Using Quantum ESPRESSO with PBEsol, the elastic constant C11, Young's modulus and elastic constant C12 of 11 crystals of space group P6_3/mmc were calculated, and they are listed in the following table. The mean atomic mass is taken from the formula, so it is not an output of the calculations.

| crystal | C11 (GPa) | Young's modulus (GPa) | mean atomic mass (u) | C12 (GPa) |
|---|---|---|---|---|
| KLiTe | 49 | 34.4 | 57.9 | 13.12 |
| La | 56 | 45.8 | 138.9 | 17.94 |
| SrIF | 86 | 58.1 | 77.8 | 38.99 |
| SrAuSb | 139 | 78.0 | 135.5 | 62.85 |
| MgF2 | 94 | 74.6 | 20.8 | 72.53 |
| NaAuTe | 111 | 35.1 | 115.9 | 72.73 |
| KTaO2 | 349 | 254.8 | 63.0 | 107.36 |
| NaTaO2 | 411 | 278.4 | 59.0 | 113.20 |
| LiTaO2 | 481 | 282.9 | 55.0 | 119.27 |
| ZnMoN2 | 533 | 301.3 | 47.3 | 202.32 |
| ScOs2 | 355 | 190.4 | 141.8 | 206.38 |

As a tendency, the elastic constant C11 increases with the Young's modulus, so crystals with a higher Young's modulus mostly show a higher elastic constant C11. An exception is SrIF, whose Young's modulus of 58.1 GPa is higher than that of NaAuTe (35.1 GPa), while its elastic constant C11, 86 GPa, is lower than that of NaAuTe, 111 GPa.